We calculated the maximum shift of a host atom, outward shift of the neighbours and defect formation energy of 10 point defects in crystals that contain nitrogen with SevenNet-l3i5, using SevenNet, and collected the results in the table below.

```
crystal	crystal structure	defect	max. shift of a host atom (Å)	mean outward shift of neighbours (Å)	defect formation energy (eV)
Ga5InN6	P3m1	Ga vacancy (site 2 of 5), cell of 35 atoms	0.3	0.233	6.853
ZrTi7N4	Amm2	Ti vacancy (site 2 of 4), cell of 23 atoms	0.2	0.145	2.759
Sc3AlN4	C2/m	N vacancy (next to 1 Al and 5 Sc), cell of 31 atoms	0.2	0.120	3.500
Zr2HfN3	I4/mmm	Hf vacancy, cell of 29 atoms	0.2	0.161	2.537
Ge2SiN4	P2_1/m	Ge vacancy (site 2 of 2), cell of 27 atoms	0.2	0.091	8.978
AlB4PN4	R3m	N vacancy (site 1 of 4), cell of 39 atoms	0.1	0.055	3.064
ScGaN2	R-3m	N vacancy, +1% biaxial strain in the (0001) plane, cell of 27 atoms	0.1	0.079	2.757
Si3N4	I-43d	N vacancy, cell of 55 atoms	0.1	-0.073	5.234
Sc4AlIn2N7	R3m	In-on-Sc antisite (site 2 of 4), cell of 42 atoms	0.1	0.044	4.756
HfTi3CN3	R3m	Ti-on-Hf antisite, cell of 32 atoms	0.0	-0.029	0.022
```

On the whole, the outward shift of the neighbours and the maximum shift of a host atom rise together, though not in every case. The Ti-on-Hf antisite in HfTi3CN3 and the N vacancy in Si3N4 run the other way. The outward shift of the neighbours of the Ti-on-Hf antisite in HfTi3CN3, at -0.029 Å, is larger than the -0.073 Å of the N vacancy in Si3N4, yet the maximum shift of a host atom of the Ti-on-Hf antisite in HfTi3CN3 is smaller, at 0.0 Å against 0.1 Å.